Table of calculated net spin moment per atom and mean nearest-neighbour distance for crystals that contain cobalt

For 18 crystals that contain cobalt, the net spin moment per atom and mean nearest-neighbour distance were calculated with PBEsol using VASP. The results are collected in the following table.

\begin{tabular}{lrr}
\hline
crystal & net moment per atom (μB) & mean nearest-neighbour distance (Å) \\
\hline
MgCoTe4 (P2\_1/c) & 0.1 & 2.61 \\
CoNiSi (Amm2) & 0.2 & 2.26 \\
CoRhMo6 (Pm-3) & 0.2 & 2.49 \\
CoRuSiGe (P2\_1) & 0.2 & 2.36 \\
Co2Ag5Pd2Sn3 (P3m1) & 0.2 & 2.62 \\
Co2RhRu (Cmmm) & 0.5 & 2.54 \\
Fe3CoB4 (C222) & 0.5 & 1.95 \\
Co3Au3Sn2 (Pmm2) & 0.5 & 2.63 \\
CsCoCl3 (R-3m) & 0.6 & 2.62 \\
CoCuPt (Imm2) & 0.7 & 2.56 \\
TiVCo6N2 (Fm-3m) & 0.7 & 2.01 \\
CrFeCo3Cu3 (P-4m2) & 0.8 & 2.47 \\
Co3PtRh (R3m) & 1.2 & 2.49 \\
Mn3Ga2Co3 (P-4m2) & 1.4 & 2.51 \\
FeCo4Pd (Cm) & 1.6 & 2.45 \\
Fe2Co2Pt (R3m) & 1.8 & 2.49 \\
Fe6CoNi2Pd (P4mm) & 1.9 & 2.46 \\
FeCo (Cmm2) & 2.1 & 2.41 \\
\hline
\end{tabular}

The mean nearest-neighbour distance and the net spin moment per atom do not appear to be related in any systematic way here. Although the mean nearest-neighbour distance is almost identical for CrFeCo3Cu3 (2.47 Å) and Fe2Co2Pt (2.49 Å), the net spin moment per atom is 0.8 μB for the former and 1.8 μB for the latter.